For 10 crystals of three elements, elastic constant C33 and transverse speed of sound were computed at the SevenNet-l3i5 level using SevenNet 0.13.0 and are summarized in the table.

| crystal | structure | C33 (GPa) | transverse speed of sound (km/s) |
|---|---|---|---|
| HfGeO4 | I4_1md | 439.35 | 3.52 |
| TaMoC2 | P-3m1 | 571.82 | 3.34 |
| CrMo3N4 | P-3m1 | 664.40 | 2.58 |
| Ti2RuMo | P4/mmm | 279.63 | 2.47 |
| Cu2PtRh | R3m | 291.23 | 2.17 |
| Ta3NbIr4 | I4/mmm | 341.64 | 1.84 |
| LuTeF | R-3m | 111.23 | 1.70 |
| MnNiBi2 | P-3m1 | 128.84 | 1.64 |
| Si3Pb4C | P3m1 | 65.21 | 1.33 |
| InCuAu2 | P3m1 | 155.65 | 0.88 |

A higher elastic constant C33 is mostly accompanied by a higher transverse speed of sound. Compared with HfGeO4, CrMo3N4 has a higher elastic constant C33 (664.40 GPa against 439.35 GPa), while its transverse speed of sound is lower (2.58 km/s against 3.52 km/s). Ta3NbIr4 and Ti2RuMo also depart from the trend. Ta3NbIr4 has the higher elastic constant C33 (341.64 GPa against 279.63 GPa), but its transverse speed of sound is lower than that of Ti2RuMo (1.84 km/s against 2.47 km/s). Crystals that contain molybdenum (3 in total) show a mean elastic constant C33 of 505.28 GPa, compared with 219.02 GPa for the others. The highest elastic constant C33 is found for CrMo3N4, the lowest elastic constant C33 for Si3Pb4C.